The gap between filled and empty levels, maximum shift of a host atom, defect formation energy and outward shift of the neighbours of 11 point defects in crystals that contain sulfur were computed at the LDA level with VASP. The table below gives the results.

```
crystal     crystal structure                                                      defect  gap between filled and empty levels (eV)  max. shift of a host atom (Å)  defect formation energy (eV)  mean outward shift of neighbours (Å)
SnBiSbS4                    –                  Bi-on-Sb antisite, sheet, cell of 28 atoms                                      0.53                          0.116                          -0.3                                  0.06
Sn3Se5S                  P3m1            S-on-Se antisite (site 2 of 5), cell of 36 atoms                                      0.35                          0.037                          -0.3                                 -0.02
Sb4Te3S3                 C2/m                  Te vacancy (3-fold site), cell of 29 atoms                                      0.26                          0.449                           1.3                                 -0.14
HfSn2Se2S4               P3m1  Se-on-Sn antisite (next to 3 S and 3 Se), cell of 36 atoms                                      0.48                          0.034                           1.6                                 -0.03
Hg2SeS                  P-4m2                         Hg-on-Se antisite, cell of 32 atoms                                      0.04                          0.808                           1.6                                 -0.01
ZrSnS4                   Imma                          S-on-Sn antisite, cell of 24 atoms                                      0.31                          0.268                           2.0                                 -0.09
Pt2TeS                      –                          S vacancy, sheet, cell of 35 atoms                                      0.00                          0.173                           2.1                                  0.17
Zn5CdTe3S3               P3m1                  Zn vacancy (site 5 of 5), cell of 35 atoms                                      0.00                          0.921                           2.4                                  0.15
Ge2SeS                    R3m                                 S vacancy, cell of 27 atoms                                      0.00                          0.143                           2.6                                 -0.10
PdPtSe2S2              P2_1/c                                 S vacancy, cell of 23 atoms                                      0.10                          0.488                           2.8                                  0.03
Zn2BeS3                  P3m1                  Zn vacancy (site 1 of 2), cell of 23 atoms                                      0.00                          0.162                           3.8                                 -0.13
```

In general, the gap between filled and empty levels was smaller where the defect formation energy was higher. The S vacancy in PdPtSe2S2 (defect formation energy 2.8 eV, gap between filled and empty levels 0.10 eV) and the S vacancy in Pt2TeS (defect formation energy 2.1 eV, gap between filled and empty levels 0.00 eV) did not fit: the crystal with the higher defect formation energy had the larger gap between filled and empty levels. The 4 crystals that contain tin had a mean defect formation energy of 0.8 eV. The others had a mean of 2.4 eV. Only neutral defects were considered, and the pure elements served as the reservoirs for exchanged atoms.